The table lists density of states near the Fermi level and formation energy for 18 crystals that contain titanium. All values were calculated with PBEsol in GPAW 26.7.0.

```
crystal       structure  DOS within 0.2 eV of the Fermi level (states/eV per atom)  formation energy (eV/atom)
TiSiC2             Pmm2                                                       0.39                      0.2741
TiW                Pmmn                                                       1.27                      0.2146
TiNiCuW            P4mm                                                       0.73                      0.0086
TiAgRhRu          F-43m                                                       1.32                     -0.0723
TiTaMo2          P4/mmm                                                       1.22                     -0.1087
TiTaC2             Pmm2                                                       0.82                     -0.1966
TiCo2       cubic Laves                                                       1.36                     -0.3445
TiZn2Pd          P4/mmm                                                       0.81                     -0.3512
TiPdSi2          Pmn2_1                                                       0.42                     -0.5944
ZrTi2PtSi4           Pm                                                       0.58                     -0.6722
Ti2Mo2CN          I-4m2                                                       0.80                     -0.6731
Ti3VC4           I4/mmm                                                       0.32                     -0.8001
ZrTiVN3            P3m1                                                       0.49                     -1.6097
Ti4CN3             C2/m                                                       0.36                     -1.6806
HfTi3N4          P4/mmm                                                       0.40                     -1.8709
La2TiRuO6        P4/mmm                                                       0.26                     -2.7202
La2Ti2SeO5       P4/mmm                                                       0.37                     -2.8520
Ca2TiTaO6        P4/mmm                                                       0.20                     -3.0412
```

TiCo2 has the highest density of states near the Fermi level, at 1.36 states/eV per atom. Ca2TiTaO6 has the lowest, at 0.20 states/eV per atom. As a rule, a higher formation energy comes with a higher density of states near the Fermi level. The rule is not strict. Compare TiSiC2 with TiZn2Pd. TiSiC2 has the higher formation energy: 0.2741 eV/atom against -0.3512 eV/atom. Its density of states near the Fermi level is lower, though: 0.39 states/eV per atom against 0.81 states/eV per atom. For the 3 crystals that contain oxygen, the mean density of states near the Fermi level comes to 0.28 states/eV per atom. For all other crystals, it comes to 0.75 states/eV per atom. The formation energy of TiCo2 is -0.3445 eV/atom. For TiZn2Pd, it is -0.3512 eV/atom, nearly the same. But the density of states near the Fermi level values are 1.36 states/eV per atom and 0.81 states/eV per atom.